We compute the lattice parameter a and density of 9 crystals of space group Pm-3m that contain fluorine with PET-OMat-S, using UPET, and collect the results in the table below. The mean atomic mass column reflects the composition only and is not a result of the calculations.

```
crystal,mean atomic mass (u),a (Å),density (g/cm³)
Na4H3F,14.2,4.787,1.725
Ca3CdF8,32.1,5.513,3.813
Na4ClF3,23.1,5.047,2.382
K3TeF,52.8,5.330,2.894
K3SF,33.7,5.095,2.113
Na4Cl3F,27.2,5.522,2.143
K3SeF,43.1,5.175,2.580
CaCd3F8,44.1,5.499,5.287
SrCd3F8,48.1,5.584,5.502
```

A higher density mostly goes with a larger lattice parameter a in this set. One exception is K3TeF: its density is higher than that of Na4Cl3F (2.894 g/cm³ against 2.143 g/cm³), yet its lattice parameter a is smaller (5.330 Å against 5.522 Å).

The series K3SF 5.095 Å, K3SeF 5.175 Å, K3TeF 5.330 Å differs in one element only, taken down a group, and shows a lattice parameter a that rises throughout. The 3 crystals that contain cadmium have a mean lattice parameter a of 5.532 Å, and the remaining ones a mean lattice parameter a of 5.159 Å. The largest lattice parameter a belongs to SrCd3F8 (5.584 Å) and the smallest lattice parameter a to Na4H3F (4.787 Å).